# Computed maximum atomic spin moment, substitution energy and distance to the site's neighbours of selected manganese-doped crystals

The table below lists the maximum atomic spin moment, substitution energy and distance to the site's neighbours of 14 manganese-doped crystals. All values were calculated with PBEsol in VASP 6.6.1.

```
crystal,crystal structure,defect,max. spin moment of an atom (μB),substitution energy (eV),mean distance to neighbours (Å)
CuPd,CsCl type,"Mn-doped, cell of 32 atoms",3.726,-0.5,2.5784
AlGaCu2O4,P-3m1,"Mn-doped, cell of 32 atoms",3.725,0.2,1.8861
Pt,fcc,"Mn-doped, cell of 27 atoms",3.662,-1.4,2.7340
BiFeO3,R3c,"Mn-doped, cell of 30 atoms",3.638,-0.9,1.9587
Hf3InN4,Pm-3m,"Mn-doped, cell of 32 atoms",3.529,-2.7,2.2442
FeCo,CsCl type,"Mn-doped, cell of 32 atoms",3.009,0.0,2.4407
Ti4Nb3Al9,P4/mmm,"Mn-doped, cell of 32 atoms",2.515,0.6,2.7750
Al7Co,P-1,"Mn-doped, cell of 32 atoms",2.401,0.4,2.7218
Fe7Co,Im-3m,"Mn-doped, cell of 32 atoms",2.308,0.4,2.4079
Al6Cu2Ru,P-3m1,"Mn-doped, cell of 36 atoms",2.042,1.0,2.4939
TiTaC2,R-3m,"Mn-doped, cell of 28 atoms",1.980,3.2,2.1353
Fe2B,I4/mcm,"Mn-doped, cell of 24 atoms",1.728,0.0,2.4488
BaAl9Fe2,P6/mmm,"Mn-doped, cell of 24 atoms",1.080,0.7,2.4705
Al2CoPt,P4/mmm,"Mn-doped, cell of 32 atoms",0.681,0.6,2.4794
```

The maximum atomic spin moment and the substitution energy tend to move in opposite directions here: a larger maximum atomic spin moment usually comes with a lower substitution energy. Compare Mn-doped Ti4Nb3Al9 with Mn-doped Fe2B. Although Mn-doped Ti4Nb3Al9 has the larger maximum atomic spin moment (2.515 μB versus 1.728 μB), its substitution energy of 0.6 eV is higher than the 0.0 eV of Mn-doped Fe2B. Of all the crystals listed, Mn-doped CuPd has the largest maximum atomic spin moment, at 3.726 μB. The smallest value belongs to Mn-doped Al2CoPt, at 0.681 μB. Each defect is neutral, and its energy is taken relative to the pure elements with which atoms are exchanged.